Hydrogen interstitials, calculated defect formation energy and maximum shift of a host atom

Below are defect formation energy and maximum shift of a host atom of 11 hydrogen interstitials, all computed with PET-OMat-S in UPET 0.3.1.

| crystal | crystal structure | defect | defect formation energy (eV) | max. shift of a host atom (Å) |
|---|---|---|---|---|
| CaI2 | Pnnm | H interstitial, cell of 25 atoms | 2.1 | 0.693 |
| SiGe | Imm2 | H interstitial, cell of 33 atoms | 1.0 | 0.681 |
| Si | diamond | H interstitial, cell of 33 atoms | 1.4 | 0.434 |
| AgP2 | P2_1/c | H interstitial, cell of 25 atoms | 1.1 | 0.409 |
| ZrHfTi2O8 | P2 | H interstitial, cell of 37 atoms | 0.2 | 0.402 |
| ScAl2GaO6 | R3 | H interstitial, cell of 41 atoms | 1.4 | 0.214 |
| GeSnO4 | Cmmm | H interstitial, cell of 25 atoms | 0.2 | 0.213 |
| MnRhP4 | P2/m | H interstitial, cell of 25 atoms | 0.7 | 0.111 |
| W3Mo2 | I4/mmm | H interstitial, cell of 26 atoms | 0.5 | 0.062 |
| Zr | hcp | H interstitial, cell of 37 atoms | −0.5 | 0.039 |
| TaNbN | P3m1 | H interstitial, cell of 28 atoms | 0.1 | 0.038 |

The defect formation energy is highest for the H interstitial in CaI2, at 2.1 eV, and lowest for the H interstitial in Zr, at −0.5 eV. As maximum shift of a host atom rises, defect formation energy mostly rises too.

The H interstitial in SiGe and the H interstitial in ScAl2GaO6 break the pattern. The maximum shift of a host atom of the H interstitial in SiGe is larger (0.681 Å against 0.214 Å), but its defect formation energy is lower (1.0 eV against 1.4 eV). Maximum shift of a host atom barely separates the H interstitial in CaI2 from the H interstitial in SiGe (0.693 Å, 0.681 Å). Defect formation energy does: 2.1 eV against 1.0 eV. The defects are neutral. Their energies are for atoms exchanged with the pure elements.